## Calculated density and effective electron mass of crystals of four elements

To get a feel for how such data can be read, we start from a table of 18 crystals of four elements. Their density and effective electron mass were calculated with PBEsol in SIESTA 5.4.2. Calculations like these cannot tell us whether every one of these crystals can actually be made, and some of them exist only on paper.

```
crystal             density (g/cm³)  electron mass (mₑ)
YGa4InN6 (P3m1)               5.918               0.145
Al2Ga2BiAs3 (Fmm2)            5.173               0.028
SrZrAl2O6 (P4/mmm)            5.429               0.591
LiMg2AlSe4 (I-42m)            3.308               0.202
Sr2ScNbO6 (P4/mmm)            5.154               0.409
ScZnAlO4 (Imma)               4.476               0.352
Ca2TiPbO6 (P4/mmm)            5.407               0.195
Mg6SiTe2C (Fm-3m)             3.426               0.297
Li3Ag2BrCl4 (R3m)             3.260               0.500
ZrTiPb2O6 (P4mm)              7.981               0.813
Ga2In2SiO8 (C2/m)             5.467               0.251
GaAgSiSe4 (I-4)               4.940               0.184
Al2GaInO6 (Cm)                5.045               0.287
SrHfAl2O6 (P4/mmm)            6.911               0.547
Mg4SnTeSe4 (R3m)              4.759               0.255
Mg3Zn3Se2S4 (P3m1)            3.407               0.173
Mg3Cd2Te2Se3 (R3m)            4.380               0.129
K2AgSbBr6 (Fm-3m)             3.878               0.263
```

It is worth checking whether the effective electron mass and the density are related, but in this table there is no clear connection between them. Reading down the column, we find that the density is highest for ZrTiPb2O6, at 7.981 g/cm³, and lowest for Li3Ag2BrCl4, at 3.260 g/cm³.